Crystals of the CdI2 type: mean nearest-neighbour distance and lattice parameter c

Here we compare 6 crystals of the CdI2 type. For each, the table gives the mean nearest-neighbour distance and lattice parameter c. These were calculated with AM05, using VASP.

| crystal | mean nearest-neighbour distance (Å) | c (Å) |
|---|---|---|
| Mo2C | 2.09 | 4.6170 |
| Al2Au | 2.67 | 6.1641 |
| Ga2Au | 2.68 | 6.0349 |
| TaRe2 | 2.70 | 2.7487 |
| TaMo2 | 2.73 | 2.7730 |
| In2Au | 2.82 | 6.3690 |

Of all crystals in the table, In2Au has the largest mean nearest-neighbour distance, at 2.82 Å. The smallest mean nearest-neighbour distance belongs to Mo2C, at 2.09 Å. There is no clear tendency linking the lattice parameter c to the mean nearest-neighbour distance here. Down one group, in the series Al2Au 2.67 Å, Ga2Au 2.68 Å, In2Au 2.82 Å, the mean nearest-neighbour distance increases steadily.